For 12 crystals that contain oxygen, PBE calculations in Quantum ESPRESSO yield the density and band gap shown in the table. The formula alone sets the mean atomic mass, so this column is not a calculated result.

```
crystal        structure  density (g/cm³)  band gap (eV)  mean atomic mass (u)
MgO2                R-3m              3.0            2.3                    19
SiGeO4              P6_3              2.7            4.2                    27
Mg2ZnO3           I4/mmm              4.6            2.3                    27
ScAsO4          I4_1/amd              4.2            3.5                    31
HfSnPb2O6            R3m              9.3            3.0                    81
Al3Ga3WO12            R3              5.9            3.0                    35
AlAu2PbO4          P-3m1             10.2            0.0                    87
NaAgO       half-Heusler              5.3            0.0                    49
LuYAl2O6            Imm2              6.7            4.6                    41
GaInO3            I4/mcm              6.8            0.5                    47
La2ScTiO6         P4/mmm              6.0            0.0                    47
BaHfAl2O6           Imm2              6.9            3.9                    47
```

A higher mean atomic mass usually goes with a higher density in this set. Compare NaAgO and LuYAl2O6. The mean atomic mass of NaAgO is higher, 49 u against 41 u, yet its density of 5.3 g/cm³ is lower than the 6.7 g/cm³ of LuYAl2O6. The larger volume per atom of NaAgO explains why it is less dense than LuYAl2O6 despite its heavier atoms. Each atom of NaAgO occupies 15.5 Å³, compared with 10.2 Å³ in LuYAl2O6, and density is mean atomic mass divided by volume per atom. Measured band gaps are usually larger than those that PBE gives. Volumes from PBE usually come out slightly larger than measured, which makes the densities slightly too low.